# Table of density and volume per atom for crystals that contain germanium

The table below lists the density and volume per atom of 20 crystals that contain germanium, as I calculated them with MACE-MPA-0 in MACE 0.3.16. I did not calculate the mean atomic mass. It follows directly from the formula of each crystal.

| crystal | structure | mean atomic mass (u) | density (g/cm³) | volume per atom (Å³) |
|---|---|---|---|---|
| CdGeBi2 | I-42d | 151 | 7.021 | 35.653 |
| Pt4SiGe3 | R3 | 128 | 13.270 | 16.054 |
| InGeSbTe4 | I-4m2 | 117 | 6.174 | 31.493 |
| Ge3Sn5 | Cm | 101 | 5.535 | 30.429 |
| PdPtSiGe | P2_1 | 101 | 10.589 | 15.768 |
| TaSiGe | P3_212 | 94 | 10.240 | 15.224 |
| Ge2Sn2TeSeS2 | Pmm2 | 82 | 5.145 | 26.358 |
| Ag2GePbS4 | Ama2 | 78 | 5.614 | 23.065 |
| NaGe5 | P-42_1m | 64 | 4.894 | 21.838 |
| SiGe3 | P-4m2 | 61 | 4.551 | 22.440 |
| Mn4FeCoGe2 | P-4m2 | 60 | 8.390 | 11.870 |
| GeSnO2 | R-3m | 56 | 6.067 | 15.283 |
| HfSi3Ge2C2 | Cm | 54 | 6.005 | 14.933 |
| Si3Ge2 | Imm2 | 46 | 3.553 | 21.453 |
| Fe8Si7Ge | R3 | 45 | 6.769 | 10.978 |
| ZrHfTiGeO8 | Pmmm | 43 | 6.175 | 11.613 |
| HfTi2GeO8 | C222 | 40 | 5.418 | 12.128 |
| Si3Ge2PbN8 | Pm | 39 | 5.313 | 12.251 |
| GeSiC2 | P-4m2 | 31 | 4.529 | 11.434 |
| SiGeO4 | Pc | 27 | 2.790 | 16.337 |

I find that a higher mean atomic mass usually goes with a larger volume per atom here. One deviation concerns Mn4FeCoGe2 and SiGeO4: with 60 u against 27 u, Mn4FeCoGe2 has the higher mean atomic mass, yet its volume per atom, 11.870 Å³, is smaller than the 16.337 Å³ of SiGeO4.

Pt4SiGe3 and Ge2Sn2TeSeS2 also go against the tendency: Pt4SiGe3 has the higher mean atomic mass (128 u against 82 u), yet its volume per atom is smaller than that of Ge2Sn2TeSeS2 (16.054 Å³ against 26.358 Å³). The volume per atom of CdGeBi2, 35.653 Å³, is the largest in the table, and that of Fe8Si7Ge, 10.978 Å³, is the smallest. The 3 crystals that contain hafnium have a mean volume per atom of 12.891 Å³, the others one of 19.878 Å³.